**Results for point defects in crystals that contain nickel: maximum shift of a host atom, density of states near the Fermi level, defect formation energy and outward shift of the neighbours**

Below are the maximum shift of a host atom, density of states near the Fermi level, defect formation energy and outward shift of the neighbours of 7 point defects in crystals that contain nickel. All values were calculated with PBEsol using VASP.

| crystal | crystal structure | defect | max. shift of a host atom (Å) | DOS within 0.4 eV of the Fermi level (states/eV per atom) | defect formation energy (eV) | mean outward shift of neighbours (Å) |
|---|---|---|---|---|---|---|
| NiH | rock salt | H vacancy, cell of 31 atoms | 0.0 | 0.539 | 0.37 | -0.016 |
| Al2NiCuPt | P3m1 | Pt vacancy, cell of 29 atoms | 0.3 | 0.451 | 2.51 | -0.079 |
| MnNi2Si | Heusler | Mn vacancy, cell of 31 atoms | 0.1 | 0.680 | 0.43 | -0.104 |
| CoNi3Pd4 | R-3m | Ni-on-Co antisite, cell of 32 atoms | 0.0 | 1.424 | -0.18 | 0.008 |
| NiB | Cmcm | B vacancy, cell of 23 atoms | 0.1 | 0.349 | 0.26 | -0.026 |
| Co3NiSi4 | R3 | Si vacancy (next to 6 Co, 1 Ni and 6 Si), cell of 31 atoms | 0.1 | 0.355 | 1.78 | -0.015 |
| BaAl9FeNi | P-6m2 | Fe-on-Al antisite (next to 8 Al and 2 Fe), cell of 24 atoms | 0.1 | 0.396 | 1.32 | -0.042 |

Of all entries, the Pt vacancy in Al2NiCuPt has the highest defect formation energy, at 2.51 eV, and the Ni-on-Co antisite in CoNi3Pd4 the lowest, at -0.18 eV. Crystals with a larger maximum shift of a host atom mostly have a higher defect formation energy as well. Compared with the H vacancy in NiH, the B vacancy in NiB has the larger maximum shift of a host atom (0.1 Å against 0.0 Å), yet its defect formation energy, at 0.26 eV against 0.37 eV, is lower.

Neutral defects are assumed throughout, and the energies are for exchange of atoms with the pure elements.